Table of minimum optical phonon frequency, shear modulus, Poisson's ratio and band gap for crystals of space group Pmn2_1

The following table holds calculated values of the minimum optical phonon frequency, shear modulus, Poisson's ratio and band gap for 12 crystals of space group Pmn2_1. The calculations were done with PBEsol in VASP 6.6.1.

| crystal | min. optical phonon at Γ (cm⁻¹) | shear modulus (GPa) | Poisson's ratio | band gap (eV) |
|---|---|---|---|---|
| B2PN | 201.7 | 204.9 | 0.1547 | 0.18 |
| RuAsN | 142.2 | 137.9 | 0.2586 | 0.00 |
| FeSeS | 164.2 | 117.0 | 0.1968 | 0.52 |
| NiRuSiGe | 102.0 | 101.8 | 0.2779 | 0.00 |
| OsSnSe | 83.7 | 89.1 | 0.2395 | 0.56 |
| PdPtSi2 | 62.6 | 75.6 | 0.3200 | 0.00 |
| GaBSbN | 86.6 | 74.6 | 0.2330 | 0.00 |
| FePI | 116.7 | 71.2 | 0.2226 | 0.32 |
| TaSbO4 | 33.6 | 49.8 | 0.2202 | 2.05 |
| OsSnO | 68.0 | 42.2 | 0.2639 | 0.16 |
| Zn2TeSe | 42.4 | 25.4 | 0.3043 | 0.78 |
| CdTeO4 | 49.5 | 18.8 | 0.3210 | 1.13 |

Where the shear modulus is higher, the minimum optical phonon frequency is mostly higher too. Against this tendency, OsSnSe has a higher shear modulus than FePI (89.1 GPa against 71.2 GPa) and still a lower minimum optical phonon frequency (83.7 cm⁻¹ against 116.7 cm⁻¹). The shear modulus ranges from 18.8 GPa for CdTeO4 to 204.9 GPa for B2PN.

As is usual for PBEsol, the calculated band gaps are expected to be smaller than measured ones.